For 12 crystals of space group R-3c, the table gives the minimum direct gap and minimum optical phonon frequency that VASP yields at the PBEsol level.

```
crystal  minimum direct gap (eV)  min. optical phonon at Γ (cm⁻¹)
YAlSe3                      0.69                           -96.70
TaAgO3                      1.82                            55.06
SrSnO3                      2.06                           -32.61
LuBS3                       2.35                            17.40
MgGeO3                      2.51                          -110.12
AlH3                        2.54                           287.19
AlBiO3                      2.66                          -112.79
LuYO3                       2.99                          -199.57
NaNO3                       3.28                            67.99
LuGaO3                      3.76                          -142.48
InF3                        4.19                           109.89
LuBO3                       5.36                            97.51
```

At 5.36 eV, the minimum direct gap of LuBO3 exceeds that of every other crystal here, and at 0.69 eV, the minimum direct gap of YAlSe3 falls below all the rest. Sorting by the minimum optical phonon frequency leaves the minimum direct gap without any clear pattern. We report imaginary phonon frequencies as negative values in the table. Any such value means that the structure is not stable in this form.